Calculated change in volume per atom and density of states near the Fermi level of point defects in crystals that contain sulfur

For 12 point defects in crystals that contain sulfur we compute the change in volume per atom and density of states near the Fermi level with r2SCAN+D3(BJ) in VASP. The table gives the values.

```
crystal     crystal structure                      defect  change in volume (%)  DOS within 0.4 eV of the Fermi level (states/eV per atom)
NbWS4                   P-6m2  Re-doped, cell of 24 atoms                -1.581                                                       0.15
TiSn2S6                 P-31m                      25% Sb                 0.039                                                       0.18
TiMoSe2S2                P3m1   P-doped, cell of 24 atoms                -1.362                                                       0.20
Pt3TeSe4S                  Cm  Bi-doped, cell of 27 atoms                 1.061                                                       0.21
TaWSe2S2                 P3m1                       25% P                -3.317                                                       0.23
Hf3Te3Se2S               P3m1                    16.7% Cl                -2.792                                                       0.28
Nb2CS2                   R-3m  Cl-doped, cell of 35 atoms                 0.491                                                       0.28
TaReMo2S8                Pmm2   N-doped, cell of 24 atoms                -0.846                                                       0.36
Nb2WMoS8                 Pmm2                      25% Bi                 4.173                                                       0.37
ZrVSe2S2                P-3m1                      25% As                -2.193                                                       0.39
TaWTeS3                  P3m1   V-doped, cell of 24 atoms                -1.327                                                       0.40
TaS2                     R-3m  Nb-doped, cell of 24 atoms                -0.030                                                       0.45
```

Among the crystals, Nb-doped TaS2 reaches the highest density of states near the Fermi level with 0.45 states/eV per atom, while Re-doped NbWS4 shows the lowest density of states near the Fermi level with 0.15 states/eV per atom. For these crystals, knowing the change in volume per atom tells us little about the density of states near the Fermi level. The mean density of states near the Fermi level is 0.36 states/eV per atom among the 4 crystals that contain tantalum and 0.26 states/eV per atom among the others.